Substitution energy, distance to the site's neighbours and change in volume per atom for a set of copper-doped crystals

Each row is one of 11 copper-doped crystals. The columns give the substitution energy, distance to the site's neighbours and change in volume per atom. These were calculated in UPET with PET-OMat-S.

```
crystal,crystal structure,defect,substitution energy (eV),mean distance to neighbours (Å),change in volume (%)
CoNi3Si8,Cmmm,"Cu-doped, cell of 24 atoms",1.71,2.405,1.453
NaAlSi,Cmme,"Cu-doped, −1% biaxial strain in the (110) plane, cell of 24 atoms",0.69,2.458,-0.199
Mg2Zn4Se3S3,P3m1,"Cu-doped, cell of 36 atoms",1.58,2.396,-0.152
Ni8Si3Ge5,Pm,"Cu-doped, cell of 32 atoms",0.97,2.488,-0.769
AlAg6Sn,Pmm2,"Cu-doped, cell of 32 atoms",0.18,2.889,-0.966
LaRuSi,P4/nmm,"Cu-doped, cell of 24 atoms",1.36,2.485,-0.930
MgAu,CsCl type,"Cu-doped, cell of 32 atoms",1.05,2.844,-0.758
Mg2Zn5O7,R3m,"Cu-doped, cell of 42 atoms",2.47,2.013,-0.197
ZnO,rock salt,"Cu-doped, cell of 32 atoms",1.93,2.169,0.079
ZnBeO2,P3m1,"Cu-doped, cell of 36 atoms",4.28,2.033,2.754
Mg2ZnAg,Heusler,"Cu-doped, cell of 32 atoms",0.32,2.800,-1.182
```

The change in volume per atom ranges from -1.182 % for Cu-doped Mg2ZnAg to 2.754 % for Cu-doped ZnBeO2. The change in volume per atom and the substitution energy tend to rise together. A larger change in volume per atom mostly goes with a higher substitution energy. The tendency does not hold for Cu-doped NaAlSi and Cu-doped LaRuSi. The change in volume per atom of Cu-doped NaAlSi is larger (-0.199 %, against -0.930 % for Cu-doped LaRuSi). Its substitution energy is lower (0.69 eV, against 1.36 eV). Cu-doped CoNi3Si8 and Cu-doped Mg2Zn5O7 are another exception. Cu-doped CoNi3Si8 has the larger change in volume per atom (1.453 % against -0.197 %), but its substitution energy is lower: 1.71 eV against 2.47 eV. Among the crystals, 3 contain oxygen. On average, their change in volume per atom is 0.879 %. The remaining crystals average -0.438 %. The change in volume per atom of Cu-doped NaAlSi is -0.199 %, that of Cu-doped Mg2Zn5O7 is -0.197 %. These are almost equal. The substitution energy, however, is 0.69 eV for Cu-doped NaAlSi and 2.47 eV for Cu-doped Mg2Zn5O7. Defect energies here are for neutral defects. Atoms come from or go to the pure elements.